Computed band gap, electron affinity and ionisation energy of films with (001) faces

I ran HSE03 calculations in VASP for 10 films with (001) faces, and the table collects the resulting band gap, electron affinity and ionisation energy. The atomic positions and cell shapes were taken from a prior PBEsol relaxation.

| crystal | crystal structure | film | band gap (eV) | electron affinity (eV) | ionisation energy (eV) |
|---|---|---|---|---|---|
| PbTe(001) | rock salt | 9.6 Å | 1.062 | 3.60 | 4.66 |
| YN(001) | – | 7 Å, Y at the surface | 1.067 | 2.56 | 3.62 |
| PbSe(001) | rock salt | 9.2 Å | 1.080 | 3.54 | 4.62 |
| Sr3Cd2O5(001) | – | 13 Å, Cd at the surface | 1.432 | 4.84 | 6.28 |
| SnO2(001) | Pa-3 | 10.2 Å | 1.723 | 6.51 | 8.24 |
| ThS2(001) | Pnma | 12.8 Å | 2.201 | 3.31 | 5.51 |
| TiO2(001) | I4_1/amd | 21.5 Å | 2.574 | 4.38 | 6.96 |
| MgO(001) | rock salt | 10.5 Å | 4.733 | 1.46 | 6.20 |
| ZrHfO4(001) | P2_1/c | 5.4 Å | 4.813 | 2.83 | 7.65 |
| HfO2(001) | P2_1/c | 10.3 Å | 4.931 | 3.05 | 7.98 |

The largest band gap in the table belongs to HfO2(001) (4.931 eV), and the smallest to PbTe(001) (1.062 eV). Crystals with a larger band gap tend to have a higher ionisation energy as well, though this is a tendency rather than a strict rule. The trend does not hold everywhere. MgO(001) has a larger band gap than SnO2(001) (4.733 eV vs. 1.723 eV), and still its ionisation energy (6.20 eV) is lower than that of SnO2(001) (8.24 eV). Averaged over the 6 entries that contain oxygen, the band gap is 3.368 eV, compared with 1.353 eV for the remaining ones.